**Calculated lattice parameter a, shear modulus and bulk modulus of crystals of space group P3m1 that contain selenium**

Listed below are the lattice parameter a, shear modulus and bulk modulus of 6 crystals of space group P3m1 that contain selenium, as calculated with rev-vdW-DF2 in CP2K.

```
crystal     a (Å)  shear modulus (GPa)  bulk modulus (GPa)
MoSeS      3.2663                31.43                  49
SiSeS      3.4095                29.18                  43
NbMoSe3S   3.3606                27.47                  50
ZrHfSe2S2  3.6910                26.67                  39
HfTeSe     3.8610                22.15                  33
Ti2Se3S    3.4521                17.65                  41
```

- As a tendency, lattice parameter a drops as shear modulus grows. Entries with a higher shear modulus generally show a smaller lattice parameter a.
- One exception is SiSeS: its shear modulus is higher than that of NbMoSe3S (29.18 GPa against 27.47 GPa), yet its lattice parameter a is larger, at 3.4095 Å against 3.3606 Å.
- At the top end of the shear modulus range stands MoSeS with 31.43 GPa. The bottom end is Ti2Se3S with 17.65 GPa.